# Calculated volume per atom and density of crystals of space group F-43m

Calculations with PBE, performed in GPAW, provide the volume per atom and density of the 8 crystals of space group F-43m gathered in the following table. Unlike the other columns, the mean atomic mass is fixed by the formula and needs no calculation.

| crystal | volume per atom (Å³) | mean atomic mass (u) | density (g/cm³) |
|---|---|---|---|
| K2ZrZnS4 | 38.4 | 45.38 | 2.0 |
| K2ZrZnSe4 | 44.5 | 68.84 | 2.6 |
| K2ZrZnO4 | 22.3 | 37.35 | 2.8 |
| CsKTaCl6 | 30.6 | 62.85 | 3.4 |
| BaSrZrHfO6 | 14.7 | 59.07 | 6.7 |
| TiCu2Au | 14.7 | 92.98 | 10.5 |
| TiNiWMo | 14.7 | 96.59 | 10.9 |
| LiPtRhBi | 17.1 | 128.48 | 12.5 |

In most cases, a crystal with a higher density than another has a smaller volume per atom. Among the departures from this tendency is LiPtRhBi. Its density of 12.5 g/cm³ exceeds the 6.7 g/cm³ of BaSrZrHfO6, whereas its volume per atom (17.1 Å³) is larger than the 14.7 Å³ found for BaSrZrHfO6. The higher density of LiPtRhBi follows from the mass of its atoms. Their mean mass is 128.48 u, compared with 59.07 u for BaSrZrHfO6, and this outweighs the larger volume per atom of LiPtRhBi, because density is mean atomic mass over volume per atom. PBE usually gives volumes slightly larger than measured, and therefore densities slightly too low. It should be kept in mind that such calculations say nothing about whether every one of these crystals can be synthesised. Some are known only on paper.